Here we give the bulk modulus, electronic permittivity and Young's modulus of 6 crystals of space group I4/mmm. The values come from PBEsol calculations in the unnamed plane-wave code.

```
crystal,bulk modulus (GPa),electronic relative permittivity,Young's modulus (GPa)
Sr2SiO4,138.97,3.85,210.7
Li5BrCl4,33.16,3.16,54.5
Ag5BrCl4,55.24,5.72,23.9
K4IBr2Cl,17.70,3.00,23.4
CsK3I2Cl2,13.37,2.66,17.0
Cs3KI2Cl2,11.81,2.65,14.2
```

The bulk modulus ranges from 11.81 GPa for Cs3KI2Cl2 to 138.97 GPa for Sr2SiO4. The table shows a trend. When the Young's modulus is higher, the bulk modulus is mostly higher too. Compare Li5BrCl4 and Ag5BrCl4: Young's modulus 54.5 GPa and 23.9 GPa, bulk modulus 33.16 GPa and 55.24 GPa. Here the crystal with the higher Young's modulus has the lower bulk modulus, against the trend. The bulk modulus averages 14.29 GPa over the 3 crystals that contain potassium. Over the other crystals it averages 75.79 GPa.